For 8 crystals of space group P6_3/mmc, we calculate the band gap and mean nearest-neighbour distance with PBE+D3, running the calculations in CP2K 2026.2, and collect the results in the table below. We take the mean atomic mass straight from each formula rather than from the calculations.

```
crystal  band gap (eV)  mean atomic mass (u)  mean nearest-neighbour distance (Å)
SrCa3             0.00                 51.96                                3.966
K3Sb              0.44                 59.76                                3.538
SrIn3             0.00                108.02                                3.231
Au2Bi             0.00                200.97                                2.896
NaS               1.21                 27.52                                2.534
SrO               2.64                 51.81                                2.471
GaInO3            1.30                 46.51                                2.014
AlAgO2            1.46                 41.71                                1.975
```

The table shows an opposing tendency: a larger mean nearest-neighbour distance usually goes with a smaller band gap. With a mean nearest-neighbour distance of 3.538 Å, K3Sb outranks Au2Bi at 2.896 Å. Its band gap, however, comes out larger: 0.44 eV for K3Sb against 0.00 eV for Au2Bi.